**Calculated defect formation energy, maximum shift of a host atom and outward shift of the neighbours for caesium vacancies**

The table below lists the defect formation energy, maximum shift of a host atom and outward shift of the neighbours of 12 caesium vacancies, all calculated with PBE in VASP 6.6.1.

| crystal | crystal structure | defect | defect formation energy (eV) | max. shift of a host atom (Å) | mean outward shift of neighbours (Å) |
|---|---|---|---|---|---|
| Cs2Se5 | P2_12_12_1 | Cs vacancy (9-fold site), cell of 27 atoms | 2.92 | 0.34 | 0.048 |
| CsClO4 | F-43m | Cs vacancy, cell of 23 atoms | 5.80 | 0.01 | 0.010 |
| Cs2O | R-3m | Cs vacancy, cell of 35 atoms | 0.34 | 0.46 | 0.396 |
| CsHg2 | cubic Laves | Cs vacancy, cell of 23 atoms | -0.41 | 0.87 | 0.044 |
| CsRb | P4/mmm | Cs vacancy, cell of 31 atoms | 0.35 | 0.29 | -0.105 |
| CsFeSe2 | Immm | Cs vacancy, cell of 31 atoms | 2.28 | 0.57 | -0.036 |
| Cs4PBr | R-3m | Cs vacancy (next to 1 Br, 6 Cs and 3 P), cell of 23 atoms | 0.88 | 0.55 | -0.159 |
| CsAuBr3 | I4/mmm | Cs vacancy, cell of 29 atoms | 4.55 | 0.15 | 0.059 |
| CsPt2Se3 | R-3m | Cs vacancy, cell of 23 atoms | 2.74 | 0.14 | 0.008 |
| CsMgCl3 | P6_3/mmc | Cs vacancy, cell of 29 atoms | 5.42 | 0.06 | 0.039 |
| Cs2CdFeC6N6 | Fm-3m | Cs vacancy, cell of 31 atoms | 3.87 | 0.11 | 0.042 |
| Cs3Sb2Cl9 | P321 | Cs vacancy (site 2 of 2), cell of 27 atoms | 4.16 | 0.14 | -0.015 |

The outward shift of the neighbours is largest for the Cs vacancy in Cs2O (0.396 Å) and smallest for the Cs vacancy in Cs4PBr (-0.159 Å). The outward shift of the neighbours does not follow the defect formation energy in any evident way here. All defects are taken as neutral, with energies referred to atoms exchanged with the pure elements.